**Crystals of two elements: computed maximum zone-centre phonon frequency without LO shift, mean nearest-neighbour distance and minimum optical phonon frequency**

We look at 11 crystals of two elements in this table. The maximum zone-centre phonon frequency without LO shift, mean nearest-neighbour distance and minimum optical phonon frequency were calculated with PBE+D3(BJ), using SIESTA. The mean atomic mass is listed for comparison. It is worked out from the formula alone.

```
crystal  structure  mean atomic mass (u)  max. phonon at Γ, no LO shift (cm⁻¹)  mean nearest-neighbour distance (Å)  min. optical phonon at Γ (cm⁻¹)
SbBr3         C2/m                  90.4                                   200                               2.8469                               38
InSe      P6_3/mmc                  96.9                                   227                               2.6856                               18
CdS       wurtzite                  72.2                                   296                               2.5414                               32
InSb      wurtzite                 118.3                                   181                               2.8441                               26
LiC           Immm                   9.5                                  1872                               1.7291                              296
MgCl2         R-3m                  31.7                                   366                               2.5206                              162
SiS2        P6_222                  30.7                                   579                               2.1591                              -74
ZnS       wurtzite                  48.7                                   339                               2.3441                               78
GaSe         P-6m2                  74.3                                   307                               2.4816                               21
ZnS         P6_3mc                  48.7                                   346                               2.3436                               58
GaSb      wurtzite                  95.7                                   228                               2.6685                               32
```

In most cases a larger mean nearest-neighbour distance goes with a lower maximum zone-centre phonon frequency without LO shift. MgCl2 and ZnS (wurtzite) break the pattern. MgCl2 has the larger mean nearest-neighbour distance, at 2.5206 Å against 2.3441 Å. Its maximum zone-centre phonon frequency without LO shift, 366 cm⁻¹, is higher than the 339 cm⁻¹ of ZnS (wurtzite). The largest mean nearest-neighbour distance belongs to SbBr3 (2.8469 Å). The smallest mean nearest-neighbour distance belongs to LiC (1.7291 Å). How should we read a negative phonon frequency? By convention it marks an imaginary frequency. So a negative entry in this table means the structure is unstable in its present form.